Here are 18 crystals that contain tin with their band gap and effective electron mass. The values come from optB88-vdW calculations run in SIESTA 5.4.2. The atomic positions and cells were relaxed with r2SCAN first, and the calculations here were run on those structures. The mean atomic mass column comes straight from the formula, not from the calculations.

| crystal | band gap (eV) | mean atomic mass (u) | electron mass (mₑ) |
|---|---|---|---|
| Ba2ZrSnO6 (P4/mmm) | 2.084 | 58.1 | 0.30 |
| Sr2ZrSnO6 (P4/mmm) | 2.469 | 48.1 | 0.32 |
| SnSiO4 (P2) | 2.714 | 35.1 | 0.58 |
| NaFeSn2O6 (C2/c) | 0.476 | 41.2 | 1.93 |
| SiGe2Sn3O12 (P2) | 2.334 | 40.1 | 0.44 |
| SrSn2PbO6 (P4/mmm) | 1.140 | 62.8 | 0.21 |
| HfSnO3 (cubic perovskite) | 1.866 | 69.0 | 0.26 |
| TiSn3O8 (P3m1) | 2.137 | 44.3 | 0.47 |
| Si2GeSn3O12 (P2) | 2.531 | 37.6 | 0.50 |
| SrAl2SnO6 (R32) | 0.772 | 35.6 | 0.28 |
| TiSiSn2O8 (P3m1) | 2.890 | 36.8 | 0.73 |
| HfSn3O8 (P-42m) | 1.827 | 55.2 | 0.24 |
| TiSi2SnO8 (P3m1) | 3.428 | 29.2 | 1.09 |
| ZrSnPb2O6 (P4mm) | 2.281 | 72.0 | 0.41 |
| CdSi2SnO6 (C2/c) | 2.992 | 38.3 | 1.72 |
| ZnCdSnO4 (Pmma) | 0.446 | 51.5 | 0.15 |
| Si2GeSnO8 (P3) | 3.638 | 31.3 | 1.14 |
| KLaSn2O6 (I-42m) | 1.520 | 51.1 | 0.31 |

The largest effective electron mass here belongs to NaFeSn2O6, at 1.93 mₑ. The smallest effective electron mass belongs to ZnCdSnO4, at 0.15 mₑ. The effective electron mass and the mean atomic mass tend to move in opposite directions here. Where the effective electron mass is larger, the mean atomic mass is usually lower. A case that breaks the pattern is TiSn3O8. Its effective electron mass is larger than that of SrAl2SnO6 (0.47 mₑ vs. 0.28 mₑ), and still its mean atomic mass is higher, 44.3 u against 35.6 u for SrAl2SnO6.